# Table of calculated gap between filled and empty levels and outward shift of the neighbours: point defects in crystals that contain oxygen

Using VASP with PBEsol, we calculated the gap between filled and empty levels and outward shift of the neighbours of 17 point defects in crystals that contain oxygen. The table summarizes the values.

| crystal | crystal structure | defect | gap between filled and empty levels (eV) | mean outward shift of neighbours (Å) |
|---|---|---|---|---|
| BPO4 | I-4 | O vacancy, cell of 29 atoms | 6.360 | -0.260 |
| SiO2 | P4_12_12 | O vacancy, cell of 23 atoms | 5.571 | -0.291 |
| ZrHfO4 | P-4m2 | Hf-on-Zr antisite, cell of 48 atoms | 4.250 | -0.016 |
| Si3GeO8 | P2/m | Si-on-Ge antisite, cell of 48 atoms | 3.929 | -0.072 |
| SiGe2SnO8 | C2 | Si-on-Ge antisite, cell of 24 atoms | 3.025 | -0.119 |
| ZrTi3O8 | Cm | Zr-on-Ti antisite (site 3 of 3), cell of 36 atoms | 2.400 | 0.095 |
| AlGaIn2O6 | P-6m2 | Al-on-In antisite, cell of 40 atoms | 1.668 | -0.182 |
| GeSnO4 | Pnc2 | Sn-on-Ge antisite, cell of 24 atoms | 1.570 | 0.115 |
| LaAlO3 | Imma | O vacancy (site 2 of 2), cell of 39 atoms | 1.438 | -0.001 |
| BaSi6N8O | Imm2 | Si vacancy (next to 4 N), cell of 31 atoms | 0.072 | 0.175 |
| Na3SbO3 | I-43m | Na vacancy, cell of 27 atoms | 0.041 | 0.133 |
| NaMnO2 | P-1 | Na vacancy, cell of 31 atoms | 0.000 | 0.102 |
| Ga2CdO4 | spinel | Ga vacancy, cell of 27 atoms | 0.000 | 0.242 |
| InFe3O6 | R3 | O vacancy (site 2 of 2), cell of 39 atoms | 0.000 | -0.003 |
| HfSn3O8 | C2/m | Sn vacancy (site 1 of 2), cell of 35 atoms | 0.000 | 0.122 |
| MnCr2O4 | I4_1md | Cr-on-Mn antisite, cell of 28 atoms | 0.000 | -0.031 |
| HfTiO4 | P-42_1m | Hf vacancy, cell of 23 atoms | 0.000 | 0.182 |

In most cases, a larger gap between filled and empty levels goes together with a smaller outward shift of the neighbours. One exception: the Sn-on-Ge antisite in GeSnO4 has a larger gap between filled and empty levels than the Cr-on-Mn antisite in MnCr2O4 (1.570 eV against 0.000 eV), while the outward shift of the neighbours of the Sn-on-Ge antisite in GeSnO4 is larger (0.115 Å against -0.031 Å). The same departure from the tendency is seen for the Si vacancy in BaSi6N8O relative to the O vacancy in InFe3O6. The Si vacancy in BaSi6N8O has a larger gap between filled and empty levels, 0.072 eV as opposed to 0.000 eV. Its outward shift of the neighbours is nevertheless larger, at 0.175 Å compared with -0.003 Å for the O vacancy in InFe3O6.